**Results for band gaps of crystals of space group P3m1**

The band gaps of 15 crystals of space group P3m1 were calculated with PBE+D3(BJ) by means of SIESTA. The values are reported in the table below. Prior to these calculations, the structures had been relaxed with PBEsol. The mean atomic mass is included for comparison. It is obtained from the formula rather than from the calculations.

```
crystal     mean atomic mass (u)  band gap (eV)
AlB2N3                      15.1            3.0
GaAl3N4                     25.8            3.5
GaAlN2                      31.2            3.0
Ga3AlN4                     36.5            2.5
MgZn7O8                     38.1            1.2
Al2Ga4P3N3                  39.0            0.0
MgZn2CdO4                   41.4            0.5
Ga3InN4                     47.5            0.8
GaInN2                      53.1            0.4
MgCd7O8                     58.7            0.0
GaIn5N6                     60.7            0.0
MgCdSe2                     73.7            1.6
Cd2AsBr                     94.9            0.0
Cd3TeSeS                    96.0            0.2
MgHg7O8                     97.3            0.0
```

Crystals with a larger band gap tend to have a lower mean atomic mass. The tendency does not hold for MgCdSe2 and Al2Ga4P3N3. Here MgCdSe2 has the larger band gap (1.6 eV, against 0.0 eV for Al2Ga4P3N3), but its mean atomic mass, 73.7 u, is higher than the 39.0 u found for Al2Ga4P3N3.